The table below lists the ionisation energy, band gap and electron affinity of 8 films with (100) faces, calculated with PBE in CP2K. The crystal structures had been relaxed with PBEsol before these calculations.

```
crystal	crystal structure	film	ionisation energy (eV)	band gap (eV)	electron affinity (eV)
GaAl3N4(100)	Pmn2_1	6.3 Å	5.872	2.55	3.317
Si5Ge(100)	Imm2	5.8 Å, H-capped	4.701	1.52	3.177
Y2Si3N4O3(100)	P-42_1m	7.6 Å	4.417	1.38	3.041
TiO2(100)	P4_2/mnm	6.9 Å	7.770	2.13	5.635
ZrHfO4(100)	Pmmn	3.6 Å	6.306	3.71	2.592
SiO2(100)	rutile	6.3 Å	8.998	4.61	4.384
ZrTiO4(100)	–	10 Å, O at the surface	6.491	2.38	4.113
HfTiO4(100)	P-42_1m	4.7 Å	7.818	3.67	4.150
```

The electron affinity ranges from 2.592 eV for ZrHfO4(100) to 5.635 eV for TiO2(100). Crystals with a higher ionisation energy tend to have a larger electron affinity as well, although the trend is not strict. This does not hold for ZrHfO4(100) and Si5Ge(100). Although the ionisation energy of ZrHfO4(100) is higher (6.306 eV compared with 4.701 eV), its electron affinity is smaller (2.592 eV compared with 3.177 eV). The 3 crystals that contain titanium have a mean electron affinity of 4.633 eV, against 3.302 eV for the others.